The table below lists change in volume per atom, substitution energy and distance to the site's neighbours for 11 tin-doped crystals. These are calculated values, obtained with MACE-MPA-0 using MACE 0.3.16.

```
crystal    crystal structure                      defect  change in volume (%)  substitution energy (eV)  mean distance to neighbours (Å)
KNbO3                   Amm2  Sn-doped, cell of 40 atoms                −0.216                       4.9                            2.106
ScAuO2                  R-3m  Sn-doped, cell of 28 atoms                 0.516                       4.7                            2.115
Zr2N                P4_2/mnm  Sn-doped, cell of 24 atoms                 0.593                       2.6                            2.595
Ag                       fcc  Sn-doped, cell of 27 atoms                 1.071                      −0.1                            2.982
GaInN2                  P3m1  Sn-doped, cell of 36 atoms                 1.433                       1.3                            2.129
GaIn3SbP3                R3m  Sn-doped, cell of 32 atoms                 1.517                       0.8                            2.663
GaBP2                  P-4m2  Sn-doped, cell of 32 atoms                 1.736                       1.2                            2.468
Sc2AlInN4               Pmm2  Sn-doped, cell of 32 atoms                 1.931                       3.2                            2.266
LaRhSi                 P2_13  Sn-doped, cell of 24 atoms                 2.112                       0.9                            2.581
HfPdSi                  Pnma  Sn-doped, cell of 24 atoms                 2.476                       1.5                            2.794
GaAlN2                   R3m  Sn-doped, cell of 28 atoms                 3.096                       1.8                            2.080
```

If you compare distances to the site's neighbours and substitution energies, the crystals with the larger distances to the site's neighbours mostly have the lower substitution energies. Sn-doped Zr2N goes against this. Its distance to the site's neighbours is larger than that of Sn-doped GaInN2 (2.595 Å against 2.129 Å), yet its substitution energy is higher (2.6 eV against 1.3 eV). A similar case is Sn-doped HfPdSi against Sn-doped LaRhSi. The distance to the site's neighbours of Sn-doped HfPdSi is larger (2.794 Å versus 2.581 Å), but its substitution energy of 1.5 eV is higher than the 0.9 eV of Sn-doped LaRhSi. Sn-doped Ag has the largest distance to the site's neighbours, at 2.982 Å, while Sn-doped GaAlN2 has the smallest, at 2.080 Å. All defects here are neutral. Their energies refer to atoms exchanged with the pure elements.